The density and maximum zone-centre phonon frequency without LO shift given here for 10 crystals that contain selenium were obtained by calculation, using PBE as implemented in VASP.

```
crystal      structure  density (g/cm³)  max. phonon at Γ, no LO shift (cm⁻¹)
Pb4TeSeS2         P2/m             7.65                                 169.9
Cd5HgTe4Se2       P3m1             5.79                                 178.4
Pb3Se2S          P-3m1             7.74                                 192.0
MnCdSe2           P3m1             4.86                                 201.3
HfSe2           P2_1/c             7.89                                 235.7
Cd3Hg2Se2S3        R3m             5.90                                 268.8
InCuSeS             Cc             5.09                                 284.1
MgCd2TeSe2        P3m1             4.75                                 289.4
HfSiSe4           Cmmm             6.06                                 357.0
ScBiSeO2          I4mm             7.10                                 493.8
```

The maximum zone-centre phonon frequency without LO shift ranges from 169.9 cm⁻¹ for Pb4TeSeS2 to 493.8 cm⁻¹ for ScBiSeO2. There is no clear connection between the maximum zone-centre phonon frequency without LO shift and the density among these crystals. PBE usually gives volumes slightly larger than measured, and so densities slightly too low.